### Crystals of space group Fddd: volume per atom and density

Below are the volume per atom and density of 14 crystals of space group Fddd. The calculations used PBE as implemented in VASP. The mean atomic mass was obtained from the formula and is not an output of the runs.

| crystal | mean atomic mass (u) | volume per atom (Å³) | density (g/cm³) |
|---|---|---|---|
| Sr2P | 68.7 | 40.7 | 2.8 |
| As | 74.9 | 25.2 | 4.9 |
| LiSb2 | 83.5 | 24.7 | 5.6 |
| NbSn2 | 110.1 | 22.8 | 8.0 |
| P | 31.0 | 22.6 | 2.3 |
| Ge | 72.6 | 22.2 | 5.4 |
| Nb2Br | 88.6 | 19.8 | 7.4 |
| Si | 28.1 | 18.5 | 2.5 |
| AlP2 | 29.6 | 15.7 | 3.1 |
| TaSi2 | 79.0 | 14.7 | 8.9 |
| SiO2 | 20.0 | 13.7 | 2.4 |
| Li2Rh | 38.9 | 13.1 | 4.9 |
| Ni | 58.7 | 11.0 | 8.9 |
| TiC2 | 24.0 | 8.9 | 4.5 |

The mean atomic mass and the density tend to rise together: a higher mean atomic mass usually comes with a higher density. LiSb2 and Ni run counter to this tendency. The mean atomic mass of LiSb2 (83.5 u) exceeds that of Ni (58.7 u), whereas the density of LiSb2 (5.6 g/cm³) is lower than that of Ni (8.9 g/cm³). The volume per atom is 24.7 Å³ for LiSb2 and 11.0 Å³ for Ni. This difference more than makes up for the heavier atoms of LiSb2, which is why LiSb2 has the lower density.